Calculated density, mean nearest-neighbour distance and Fermi velocity for crystals of the Cu3Au type

We calculated the density, mean nearest-neighbour distance and Fermi velocity of 14 crystals of the Cu3Au type with LDA in CP2K, and the table collects the results. The mean atomic mass needs no calculation beyond the formula itself.

| crystal | density (g/cm³) | mean nearest-neighbour distance (Å) | mean Fermi velocity (×10⁵ m/s) | mean atomic mass (u) |
|---|---|---|---|---|
| La3Mg | 5.74 | 3.5599 | 4.0 | 110 |
| Ti3Zn | 5.77 | 2.7701 | 2.2 | 52 |
| Ti3Cu | 5.90 | 2.7414 | 1.8 | 52 |
| La3Al | 6.28 | 3.4612 | 3.7 | 111 |
| Zr3Al | 6.33 | 3.0324 | 3.6 | 75 |
| Ti3Sn | 6.46 | 2.8785 | 2.2 | 66 |
| Ti3Ag | 6.55 | 2.8254 | 1.7 | 63 |
| La3Sn | 7.35 | 3.4972 | 3.6 | 134 |
| ZrZn3 | 7.68 | 2.8012 | 4.4 | 72 |
| AlNi3 | 8.03 | 2.4579 | 2.3 | 51 |
| MnZn3 | 8.26 | 2.6129 | 5.1 | 63 |
| Ni3P | 8.61 | 2.4172 | 2.3 | 52 |
| Ti3Hg | 8.68 | 2.8557 | 2.3 | 86 |
| CaTl3 | 10.36 | 3.3331 | 9.2 | 163 |

The mean atomic mass and the mean nearest-neighbour distance tend to rise together: a higher mean atomic mass usually means a larger mean nearest-neighbour distance. CaTl3 and La3Mg go against this tendency: CaTl3 has the higher mean atomic mass (163 u against 110 u), yet its mean nearest-neighbour distance, 3.3331 Å, is smaller than that of La3Mg, 3.5599 Å.